Computed formation energy and volume per atom for crystals of space group R3c

Using Quantum ESPRESSO 7.5 and PBEsol, we obtained the formation energy and volume per atom of 11 crystals of space group R3c, listed in the table that follows. The mean atomic mass listed alongside is simply derived from each formula.

```
crystal,formation energy (eV/atom),mean atomic mass (u),volume per atom (Å³)
MgSiO3,-2.745,20.08,8.43
ScTiO3,-3.282,28.16,10.84
TiGaO3,-2.348,33.12,10.20
CoAsO3,-0.988,36.37,10.36
VRuO3,-1.679,40.00,9.68
GaInO3,-1.779,46.51,11.00
AgNbO3,-1.900,49.75,12.02
NaTaO3,-2.711,50.39,11.88
GaInS3,-0.570,56.14,19.82
LiTaS3,-1.013,56.81,18.46
HfZnO3,-2.709,58.37,11.48
```

- Of all the entries, GaInS3 reaches the largest volume per atom (19.82 Å³), while MgSiO3 has the smallest volume per atom (8.43 Å³).
- On the whole, the mean atomic mass rises with the volume per atom.
- ScTiO3 and VRuO3 run against this pattern. ScTiO3 has the larger volume per atom (10.84 Å³ vs. 9.68 Å³), and still its mean atomic mass, 28.16 u, is lower than the 40.00 u found for VRuO3.
- For ScTiO3 and GaInO3 the volume per atom is nearly the same, 10.84 Å³ and 11.00 Å³, whereas the mean atomic mass differs clearly: 28.16 u for ScTiO3 and 46.51 u for GaInO3.